**Calculated mean nearest-neighbour distance, maximum atomic spin moment, ionisation energy and electron affinity of sheets that contain nickel**

I ran r2SCAN+rVV10 calculations in the unnamed code for 6 sheets that contain nickel. The table gives the resulting mean nearest-neighbour distance, maximum atomic spin moment, ionisation energy and electron affinity for each of them.

```
crystal          form  mean nearest-neighbour distance (Å)  max. spin moment of an atom (μB)  ionisation energy (eV)  electron affinity (eV)
MnNiCl4  single layer                                 2.43                              4.42                    6.69                     5.1
CdNiCl4  single layer                                 2.45                              1.61                    7.67                     5.1
NiHgCl4  single layer                                 2.45                              1.61                    7.50                     5.1
MgNiCl4  single layer                                 2.42                              1.61                    7.61                     5.1
NiCl2    single layer                                 2.39                              1.59                    7.26                     4.9
NiBr2        3 layers                                 2.54                              1.54                    6.59                     4.9
```

As a rule, where the maximum atomic spin moment is larger, the electron affinity is larger too. The maximum atomic spin moment ranges from 1.54 μB for NiBr2 up to 4.42 μB for MnNiCl4.